The table lists density and mean nearest-neighbour distance for 14 crystals that contain oxygen. All values were calculated with PET-OMat-S in UPET 0.3.1.

```
crystal               density (g/cm³)  mean nearest-neighbour distance (Å)
La2CoSnO6 (Fm-3m)                 6.9                                2.187
SrMnFeBiO6 (R3)                   6.9                                2.054
SrZrCo2O6 (P4/mmm)                6.3                                2.005
La4Y2O9 (C2/m)                    6.2                                2.338
MnNiO2 (P4/mmm)                   5.8                                2.186
Ti2GePbO6 (I4mm)                  5.6                                1.955
MgZnO2 (R-3m)                     5.1                                2.138
Cr2PbAs2H2O10 (C2/m)              5.1                                1.632
LiCo2S2O2 (Cm)                    4.2                                1.996
Ti3N2O3 (Cmc2_1)                  3.9                                1.933
Y2Ti2O7 (C2/m)                    3.9                                1.917
LiNbO3 (R3m)                      3.8                                1.910
AlAsO4 (P3_121)                   3.1                                1.715
TiGeO4 (Imm2)                     3.1                                1.816
```

Where the mean nearest-neighbour distance is larger, the density is usually higher as well. Compare Ti3N2O3 (mean nearest-neighbour distance 1.933 Å, density 3.9 g/cm³) with Cr2PbAs2H2O10 (mean nearest-neighbour distance 1.632 Å, density 5.1 g/cm³). Ti3N2O3 has the larger mean nearest-neighbour distance, yet the lower density. Of all entries, La4Y2O9 has the largest mean nearest-neighbour distance (2.338 Å) and Cr2PbAs2H2O10 the smallest (1.632 Å). Similar mean nearest-neighbour distance does not imply similar density, as shown by Ti2GePbO6 (1.955 Å, 5.6 g/cm³) and Ti3N2O3 (1.933 Å, 3.9 g/cm³).